**Computed effective electron mass and band gap across crystals that contain oxygen**

Here are calculated values for 6 crystals that contain oxygen, covering effective electron mass and band gap, obtained with AM05 using VASP. The geometries used here come from an earlier relaxation with LDA. The mean atomic mass column comes straight from the chemical formula rather than from the calculations. Band gaps calculated with AM05 are usually smaller than the measured ones.

```json
[
  {"crystal": "V2CdHgO7 (C2)", "mean atomic mass (u)": 47.90, "electron mass (mₑ)": 1.30, "band gap (eV)": 2.0},
  {"crystal": "MgV2CdO7 (C2)", "mean atomic mass (u)": 31.87, "electron mass (mₑ)": 2.38, "band gap (eV)": 2.6},
  {"crystal": "Li2TaNbO6 (C2)", "mean atomic mass (u)": 38.37, "electron mass (mₑ)": 1.50, "band gap (eV)": 3.8},
  {"crystal": "YBiTeO2 (I4mm)", "mean atomic mass (u)": 91.50, "electron mass (mₑ)": 0.19, "band gap (eV)": 1.0},
  {"crystal": "LaSc2BiO6 (P-3m1)", "mean atomic mass (u)": 53.38, "electron mass (mₑ)": 0.53, "band gap (eV)": 1.5},
  {"crystal": "LaLuSc2O6 (P-3m1)", "mean atomic mass (u)": 49.98, "electron mass (mₑ)": 0.92, "band gap (eV)": 3.1}
]
```

On the whole, a larger effective electron mass goes along with a larger band gap in this set. The trend breaks for V2CdHgO7 relative to LaLuSc2O6, where a larger effective electron mass (1.30 mₑ rather than 0.92 mₑ) comes with a band gap that is smaller, namely 2.0 eV rather than 3.1 eV.